For each of 16 crystals of space group Pmn2_1, the band gap, maximum zone-centre phonon frequency without LO shift and mean nearest-neighbour distance were calculated using PBEsol as implemented in the unnamed plane-wave code, and the results are collected in the following table.

| crystal | band gap (eV) | max. phonon at Γ, no LO shift (cm⁻¹) | mean nearest-neighbour distance (Å) |
|---|---|---|---|
| CsRbPb2I6 | 2.3 | 117 | 3.2847 |
| In2SbCl | 0.2 | 216 | 2.7031 |
| ZrTiSn2 | 0.0 | 247 | 2.7975 |
| Zr2SiGe | 0.0 | 353 | 2.6302 |
| ZrNiSi2 | 0.0 | 416 | 2.4398 |
| Al2AsP | 1.3 | 426 | 2.3889 |
| ZrTiSi2 | 0.0 | 434 | 2.5242 |
| GaAlP2 | 1.4 | 435 | 2.3588 |
| NiPdSi2 | 0.0 | 435 | 2.3320 |
| IrGeP | 0.0 | 461 | 2.3555 |
| NbCrO4 | 0.0 | 683 | 1.9127 |
| WMoC | 0.0 | 711 | 2.0956 |
| HfTiB2 | 0.0 | 725 | 2.1213 |
| Li3VO4 | 4.1 | 839 | 1.8020 |
| LaTaO4 | 4.0 | 923 | 1.9613 |
| SrCaH4 | 2.7 | 1105 | 2.3349 |

SrCaH4 shows the highest maximum zone-centre phonon frequency without LO shift of all entries, 1105 cm⁻¹. At the other end of the range lies CsRbPb2I6, with 117 cm⁻¹. In most cases, a crystal whose maximum zone-centre phonon frequency without LO shift is higher has a mean nearest-neighbour distance that is smaller.

SrCaH4 and NbCrO4 provide a counterexample. The maximum zone-centre phonon frequency without LO shift of SrCaH4 is higher (1105 cm⁻¹ against 683 cm⁻¹), but the mean nearest-neighbour distance of SrCaH4 is larger (2.3349 Å against 1.9127 Å). Of the crystals listed, 3 contain oxygen. Their maximum zone-centre phonon frequency without LO shift averages 815 cm⁻¹, whereas the remaining crystals average 468 cm⁻¹. As is usual for PBEsol, the calculated band gaps are expected to be smaller than those obtained from measurement.